For 9 crystals of space group C2/m, the volume per atom, density and formation energy were calculated with SevenNet-l3i5 using SevenNet, and the results are collected below.

| crystal | volume per atom (Å³) | density (g/cm³) | formation energy (eV/atom) |
|---|---|---|---|
| TaGa6W | 15.5 | 10.477 | -0.0408 |
| Co5Cu | 11.0 | 9.030 | 0.0557 |
| Mo6C5 | 11.3 | 8.506 | -0.0189 |
| Ga3AlN4 | 9.4 | 6.428 | -0.3023 |
| Cu7AgO4 | 13.4 | 6.351 | -0.4004 |
| Sc3GaIn2N6 | 11.8 | 6.095 | -0.8459 |
| KSrFe4As4 | 19.0 | 5.694 | -0.4462 |
| Sc5Al2N7 | 10.7 | 4.172 | -1.6753 |
| Al2O3 | 9.6 | 3.511 | -3.0105 |

The highest formation energy in the table belongs to Co5Cu (0.0557 eV/atom), the lowest formation energy to Al2O3 (-3.0105 eV/atom). Crystals with a higher density tend to have a higher formation energy as well. TaGa6W runs against this trend: its density is higher than that of Co5Cu (10.477 g/cm³ against 9.030 g/cm³), yet its formation energy is lower (-0.0408 eV/atom against 0.0557 eV/atom).